Worked example: lattice parameter c and Young's modulus of crystals of space group I4_1/a

The lattice parameter c and Young's modulus of 15 crystals of space group I4_1/a were calculated with PBEsol in VASP, and the results are collected in the following table.

| crystal | c (Å) | Young's modulus (GPa) |
|---|---|---|
| ZrSiO4 | 10.463 | 286.83 |
| HfGeO4 | 10.435 | 261.76 |
| YAsO4 | 11.139 | 189.78 |
| CaMoO4 | 11.306 | 95.44 |
| CaWO4 | 11.253 | 77.07 |
| MoPbO4 | 11.961 | 71.12 |
| BaTeO4 | 12.420 | 64.84 |
| NaIO4 | 11.725 | 41.40 |
| Li4PH | 12.065 | 35.92 |
| NaReO4 | 11.548 | 34.97 |
| CaMoS4 | 14.863 | 34.21 |
| Li4AsH | 12.495 | 28.67 |
| SrMoS4 | 15.524 | 28.54 |
| RbTcO4 | 13.094 | 24.55 |
| TlTcO4 | 12.774 | 22.82 |

Broadly speaking, the crystals with a higher Young's modulus are those with a smaller lattice parameter c, though the link is a tendency rather than a rule. BaTeO4 and NaReO4 go against this tendency. BaTeO4 has the higher Young's modulus (64.84 GPa against 34.97 GPa), yet its lattice parameter c is larger: 12.420 Å against 11.548 Å. A similar Young's modulus does not guarantee a similar lattice parameter c. For Li4AsH and SrMoS4 the Young's modulus is 28.67 GPa and 28.54 GPa, but the lattice parameter c is 12.495 Å and 15.524 Å. The Young's modulus is highest for ZrSiO4, at 286.83 GPa, and lowest for TlTcO4, at 22.82 GPa.